Defect formation energy and gap between filled and empty levels, calculated with PBE in VASP, for 9 point defects in crystals that contain aluminium. Values are below.

| crystal | crystal structure | defect | defect formation energy (eV) | gap between filled and empty levels (eV) |
|---|---|---|---|---|
| InAlN2 | Cm | In vacancy (site 3 of 3), cell of 35 atoms | 5.429 | 0.14 |
| Al2GaInO6 | Cm | O vacancy (site 3 of 6), cell of 29 atoms | 3.683 | 2.35 |
| AlGa2As3 | P3m1 | Al vacancy, cell of 53 atoms | 3.638 | 0.00 |
| AlGaIn3N5 | R3m | N vacancy (site 3 of 5), cell of 29 atoms | 3.593 | 0.00 |
| Al2GaSb3 | P3m1 | Sb vacancy (next to 4 Al), cell of 23 atoms | 3.223 | 0.00 |
| AlGa2P3 | C2/m | P vacancy (next to 3 Ga and 1 P), cell of 23 atoms | 2.217 | 0.00 |
| Al2Ga3InP6 | P3m1 | In-on-Ga antisite (site 2 of 3), cell of 36 atoms | 0.438 | 1.02 |
| GaAlP2 | R3m | Al-on-Ga antisite, cell of 28 atoms | -0.416 | 1.64 |
| Al8Sb3As2P3 | P3m1 | As-on-Sb antisite (site 1 of 3), cell of 48 atoms | -0.918 | 0.11 |

Checked defect formation energy against gap between filled and empty levels. No clear relation in this set. The O vacancy in Al2GaInO6 and the Al vacancy in AlGa2As3 have nearly the same defect formation energy (3.683 eV and 3.638 eV). Their gaps between filled and empty levels differ clearly: 2.35 eV and 0.00 eV.

Defect energies are for atoms exchanged with the pure elements. The defects carry no charge.